The table lists the mean nearest-neighbour distance, density of states near the Fermi level and band gap of 10 crystals that contain tellurium, calculated with r2SCAN in VASP.

```
crystal       structure  mean nearest-neighbour distance (Å)  DOS within 0.2 eV of the Fermi level (states/eV per atom)  band gap (eV)
HgPbTeS            Pmm2                                2.773                                                       0.04          0.000
Cu2Ag2TeSe         P4mm                                2.684                                                       0.07          0.000
IrTe2              C2/m                                2.641                                                       0.19          0.000
Au2GeTe3           Imm2                                2.670                                                       0.21          0.000
Sc2AsTe            R-3m                                2.781                                                       0.47          0.000
Ta3Te5Se             Cm                                2.705                                                       0.47          0.000
NiTe                R3m                                2.546                                                       0.52          0.000
TaTeO              Cmmm                                2.308                                                       0.53          0.000
PdTe        zinc blende                                2.596                                                       0.79          0.000
Y2AsTe2S          P-3m1                                2.887                                                       0.80          0.000
```

Knowing the mean nearest-neighbour distance tells us little about the density of states near the Fermi level here. Nearly equal mean nearest-neighbour distances, 2.773 Å for HgPbTeS and 2.781 Å for Sc2AsTe, come with densities of states near the Fermi level that differ clearly, 0.04 states/eV per atom and 0.47 states/eV per atom.